**Calculated effective hole mass, band gap and effective electron mass of crystals that contain magnesium**

The table below lists the effective hole mass, band gap and effective electron mass of 10 crystals that contain magnesium, as calculated with MS2 in GPAW. All calculations start from geometries that had been relaxed with PBE. The mean atomic mass is obtained from the formula, not from the computational results.

```
crystal      structure  hole mass (mₑ)  band gap (eV)  mean atomic mass (u)  electron mass (mₑ)
Mg3Zn2CdS6        P3m1            0.67           2.30                  42.4                0.22
MgCdSn2O6           R3            2.23           1.83                  47.0                0.22
Y2MgS4           P-6m2            2.10           2.10                  47.2                0.75
MgZnCdS3          P3m1            0.51           2.05                  49.7                0.21
Mg3Zn2CdSe6       P3m1            0.51           1.61                  65.8                0.15
MgZnCdSe3         P3m1            0.35           1.41                  73.2                0.14
Mg5HgTe4Se2       P3m1            0.28           0.97                  82.5                0.14
Mg3Zn2CdTe6       P3m1            0.38           1.35                  90.1                0.13
MgZnCdTe3         P3m1            0.27           1.25                  97.5                0.12
Y2MgTe4          P-6m2            0.78           1.31                 101.8                1.01
```

A higher mean atomic mass is usually accompanied by a smaller band gap in this table. Not every pair follows the trend. Y2MgTe4, whose mean atomic mass is higher than that of Mg5HgTe4Se2 (101.8 u versus 82.5 u), has a band gap of 1.31 eV, which is larger than the 0.97 eV found for Mg5HgTe4Se2. Those 3 crystals in the table that contain sulfur average 2.15 eV in band gap, while the others average 1.39 eV. At the upper end of the range of band gaps stands Mg3Zn2CdS6 with 2.30 eV, and at the lower end Mg5HgTe4Se2 with 0.97 eV.